# Table of crystals that contain rhenium with density of states near the Fermi level, density and mean nearest-neighbour distance

For 11 crystals that contain rhenium I calculated the density of states near the Fermi level, density and mean nearest-neighbour distance with rev-vdW-DF2, using VASP, and collected the results in the table below. The mean atomic mass column needs no calculation at all, since the formula fixes it.

| crystal | structure | DOS within 0.2 eV of the Fermi level (states/eV per atom) | density (g/cm³) | mean atomic mass (u) | mean nearest-neighbour distance (Å) |
|---|---|---|---|---|---|
| ReMo2Se3S3 | Cm | 0.6 | 6.9 | 79.0 | 2.445 |
| PdReSe2S2 | P3m1 | 0.6 | 7.2 | 85.8 | 2.443 |
| TaReSe4 | P-6m2 | 0.8 | 9.0 | 113.8 | 2.564 |
| NbReTe4 | P3m1 | 0.7 | 8.4 | 131.6 | 2.759 |
| Re2WS6 | P-6m2 | 0.7 | 7.7 | 83.2 | 2.409 |
| ReSnSe2S2 | P2/m | 0.6 | 6.8 | 87.8 | 2.478 |
| NbReTe4 | P-6m2 | 0.8 | 8.4 | 131.6 | 2.753 |
| ReSnTe3Se | P3m1 | 0.7 | 7.8 | 127.8 | 2.808 |
| ReMoSe3S | P3m1 | 0.5 | 7.9 | 91.9 | 2.498 |
| ReWS4 | Cm | 0.4 | 7.8 | 83.0 | 2.400 |
| ReMoO6 | Amm2 | 0.2 | 6.3 | 47.3 | 1.811 |

As a rough rule, crystals with a higher density here also tend to have a higher mean atomic mass, though not in every case. Compare ReWS4 with ReSnSe2S2. Although ReWS4 has the higher density, 7.8 g/cm³ against 6.8 g/cm³, its mean atomic mass of 83.0 u is lower than that of ReSnSe2S2, 87.8 u. Although ReSnSe2S2 has the heavier atoms, it is less dense than ReWS4, because its volume per atom is 21.521 Å³ compared with 17.776 Å³. Density is mass over volume, and here the volume wins. Among the 3 crystals that contain molybdenum, the mean density is 7.0 g/cm³. The remaining crystals give 7.9 g/cm³. The highest density in the table belongs to TaReSe4 (9.0 g/cm³). The lowest belongs to ReMoO6 (6.3 g/cm³). Although ReSnTe3Se and ReMoSe3S nearly match in density (7.8 g/cm³, 7.9 g/cm³), their mean atomic mass values of 127.8 u and 91.9 u are clearly apart.